# Computed mean nearest-neighbour distance, transverse speed of sound and elastic constant C44 in a set of crystals with the Heusler structure that contain ruthenium

Listed here are 6 crystals with the Heusler structure that contain ruthenium together with their mean nearest-neighbour distance, transverse speed of sound and elastic constant C44. The values were computed with PBE in SIESTA. Mean atomic masses follow from the formulas alone and are not part of the computed results.

| crystal | mean nearest-neighbour distance (Å) | transverse speed of sound (km/s) | C44 (GPa) | mean atomic mass (u) |
|---|---|---|---|---|
| TiNbRu2 | 2.7151 | 2.7 | 81.1 | 86 |
| TiTaRu2 | 2.7147 | 2.5 | 87.2 | 108 |
| NbAlRu2 | 2.6833 | 3.6 | 114.6 | 81 |
| TaAlRu2 | 2.6814 | 3.4 | 132.9 | 103 |
| AlRu2Mo | 2.6530 | 3.0 | 109.9 | 81 |
| TiAlRu2 | 2.6408 | 3.4 | 97.3 | 69 |

Among these crystals the elastic constant C44 is highest for TaAlRu2 (132.9 GPa) and lowest for TiNbRu2 (81.1 GPa). In general, the transverse speed of sound is higher where the elastic constant C44 is higher. An exception is found in TiTaRu2 and TiNbRu2: the elastic constant C44 of TiTaRu2 is higher (87.2 GPa against 81.1 GPa), but its transverse speed of sound of 2.5 km/s is lower than the 2.7 km/s of TiNbRu2. Of the crystals listed, 3 contain titanium. Their mean elastic constant C44 is 88.5 GPa, while that of the others is 119.1 GPa.